## Minimum optical phonon frequency and lattice parameter a of crystals of space group P3m1 that contain sulfur, calculated values

Here are the calculated minimum optical phonon frequency and lattice parameter a for 15 crystals of space group P3m1 that contain sulfur, obtained with LDA in CP2K 2026.2.

| crystal | min. optical phonon at Γ (cm⁻¹) | a (Å) |
|---|---|---|
| CdHg2Te2S | 17 | 4.42 |
| Cd2SeS | 36 | 4.18 |
| Cd3SeS2 | 33 | 4.16 |
| InAgS2 | 31 | 4.05 |
| ZnPb2SeS2 | 43 | 3.93 |
| Zn4TeSeS2 | 38 | 3.92 |
| SnSeS | 150 | 3.72 |
| Sn4Se3S5 | 20 | 3.70 |
| CuSbS2 | 21 | 3.68 |
| TiSnTeS3 | 28 | 3.57 |
| Ge2Se3S | 26 | 3.51 |
| ZrTiS4 | -77 | 3.47 |
| TiSeS | 143 | 3.38 |
| Mo2TeSe2S | 28 | 3.29 |
| TiMoSeS3 | 28 | 3.22 |

The lattice parameter a is largest for CdHg2Te2S (4.42 Å) and smallest for TiMoSeS3 (3.22 Å). In this table the lattice parameter a and the minimum optical phonon frequency show no clear relation. Of the crystals, 3 contain cadmium. Their mean lattice parameter a is 4.25 Å, that of the others 3.62 Å. One point on the phonon frequencies: the negative values are imaginary frequencies, which means this form of the structure is not stable.